Computed bulk modulus and density for crystals of space group Pm

For 7 crystals of space group Pm, we calculate the bulk modulus and density with PET-OMat-S, running the calculations in UPET, and collect the results in the table below.

```
crystal,bulk modulus (GPa),density (g/cm³)
NiPt2IrSi4,184.2,10.87
Ni2PdRuGe4,135.9,8.61
Ti2PtWSi4,155.6,8.12
Al4Ga2Sb3P3,58.2,3.87
Al4GaIn3,47.2,5.12
Ti4Pt3RuSi8,134.1,7.32
Si5Ge4Pb3C4,68.1,6.31
```

NiPt2IrSi4 has the highest density in the table, 10.87 g/cm³, while Al4Ga2Sb3P3 has the lowest, 3.87 g/cm³. Where the density is higher, the bulk modulus tends to be higher too. Compare Ni2PdRuGe4 with Ti2PtWSi4. The density is higher for Ni2PdRuGe4, 8.61 g/cm³ against 8.12 g/cm³, and still the bulk modulus of Ni2PdRuGe4 is lower: 135.9 GPa against 155.6 GPa. The 3 crystals that contain platinum have a mean density of 8.77 g/cm³, while the others average 5.98 g/cm³.